This table lists the mean nearest-neighbour distance and density of 13 crystals that contain titanium, which I calculated with MACE-MPA-0 in MACE 0.3.16. The mean atomic mass is not a result of the calculations. It follows directly from each formula.

| crystal | mean nearest-neighbour distance (Å) | mean atomic mass (u) | density (g/cm³) |
|---|---|---|---|
| HfTiSi2 (Pmmm) | 2.68 | 70.6 | 7.33 |
| HfTi2MoSi4 (Pmm2) | 2.56 | 60.3 | 6.51 |
| Ti2AlB (P6_3/mmc) | 2.36 | 33.4 | 3.79 |
| Ti2NbVO8 (C222) | 1.97 | 30.6 | 4.11 |
| ScTiCu2 (P4/mmm) | 2.71 | 55.0 | 5.70 |
| HfTiTa2Si4 (R3m) | 2.55 | 87.6 | 8.56 |
| ScTiSO6 (P312) | 1.81 | 24.5 | 3.97 |
| Ti3GeO8 (P3m1) | 1.79 | 28.7 | 1.99 |
| Sr2ZrTiO6 (P4/mbm) | 2.14 | 41.0 | 5.13 |
| TiIrSi2 (Pmc2_1) | 2.39 | 74.1 | 8.81 |
| Hf3TiN2 (Amm2) | 2.17 | 101.9 | 11.45 |
| HfTiNb2O8 (C222) | 2.02 | 45.0 | 5.70 |
| TiGe3O8 (Immm) | 1.91 | 32.8 | 5.47 |

The mean nearest-neighbour distance ranges from 1.79 Å for Ti3GeO8 up to 2.71 Å for ScTiCu2. On the whole, a larger mean nearest-neighbour distance goes with a higher mean atomic mass in this table. Against this tendency, the mean atomic mass of ScTiCu2 (55.0 u) is lower than that of Hf3TiN2 (101.9 u), although ScTiCu2 has a larger mean nearest-neighbour distance (2.71 Å against 2.17 Å). The mean nearest-neighbour distance hardly differs between Sr2ZrTiO6 and Hf3TiN2, at 2.14 Å and 2.17 Å, yet the mean atomic mass is 41.0 u for Sr2ZrTiO6 and 101.9 u for Hf3TiN2.